Log entry, crystals of three elements: mean nearest-neighbour distance, effective electron mass and effective hole mass

We ran PBEsol calculations in SIESTA on 16 crystals of three elements and collected their mean nearest-neighbour distance, effective electron mass and effective hole mass in the table below.

```
crystal                   mean nearest-neighbour distance (Å)  electron mass (mₑ)  hole mass (mₑ)
Al2Ga3As5 (I-4m2)                                       2.466                0.06           0.141
Zn3CdSe4 (R3m)                                          2.478                0.09           0.261
Ge3Pb2C5 (C2)                                           2.051                0.14           0.275
GaInO3 (R-3)                                            2.003                0.17           1.661
K5Sr2P3 (I4/mmm)                                        3.266                0.19           0.654
Al5BN6 (R3)                                             1.764                0.36           0.654
KMgH3 (cubic perovskite)                                2.170                0.38           0.639
Si3GeO8 (Cmmm)                                          1.790                0.43           1.226
ZnWN2 (P6_3/mmc)                                        2.134                0.44           0.648
LuAgO2 (R-3m)                                           2.104                0.48           0.726
Sc4In3N7 (R3m)                                          2.266                0.48           0.427
ScTaO4 (P-4m2)                                          2.014                0.63           1.186
HfTiO4 (Cmmm)                                           1.983                0.95           1.980
Zr3Si2O10 (C2/m)                                        1.823                1.30           1.360
ZrHfO4 (Pc)                                             2.076                1.37           1.880
Si3SnO8 (R3m)                                           1.641                1.54           1.978
```

On the whole, the effective electron mass goes up as the effective hole mass goes up. Expect some exceptions. For GaInO3 and Sc4In3N7 the rule breaks down. The effective hole mass is 1.661 mₑ for GaInO3 and 0.427 mₑ for Sc4In3N7, while the effective electron mass is 0.17 mₑ for GaInO3 and 0.48 mₑ for Sc4In3N7, so the effective electron mass of GaInO3 is smaller. Averaged over the 3 crystals that contain silicon, the effective electron mass is 1.09 mₑ, compared with 0.44 mₑ for the remaining ones. Of all the entries, Si3SnO8 has the largest effective electron mass, at 1.54 mₑ, and Al2Ga3As5 has the smallest, at 0.06 mₑ.